# Calculated formation energy and elastic constant C12 of crystals of space group P-3m1

Using UPET 0.3.1 with PET-OMat-S, we computed formation energy and elastic constant C12 for 15 crystals of space group P-3m1. The values follow. The mean atomic mass is taken from the formula rather than computed.

\begin{tabular}{lrrr}
\hline
crystal & formation energy (eV/atom) & C12 (GPa) & mean atomic mass (u) \\
\hline
MnCo2RuPb2 & 0.3771 & 99.38 & 114.71 \\
Co2NiCu3 & 0.2076 & 126.17 & 61.20 \\
CuAg2AuSn2 & 0.0771 & 87.63 & 118.95 \\
GaAuTe2 & -0.0641 & 43.50 & 130.47 \\
GaAuS2 & -0.0709 & 98.94 & 82.70 \\
In2Au9Sn & -0.0799 & 95.00 & 176.76 \\
GaAuSe2 & -0.0941 & 81.83 & 106.16 \\
ZnPb2SeS2 & -0.4651 & 68.35 & 103.81 \\
Al6Co3AgPt2 & -0.5682 & 120.05 & 69.73 \\
Mg2ZnTeSe2 & -0.7757 & 68.58 & 66.59 \\
Hf4Al2CN & -0.9165 & 66.81 & 99.24 \\
Zr2WN3 & -1.1780 & 214.66 & 68.05 \\
HfTa2N3 & -1.2064 & 209.21 & 97.07 \\
KAgCl2 & -1.2908 & 21.85 & 54.47 \\
Ti4BS2N & -1.3447 & 83.51 & 35.05 \\
\hline
\end{tabular}

In this set, the elastic constant C12 does not follow the formation energy in any clear way. With 214.66 GPa, Zr2WN3 tops the table in elastic constant C12. At the bottom is KAgCl2, with 21.85 GPa. Such calculations do not establish that each crystal can be made, and some of them exist only on paper.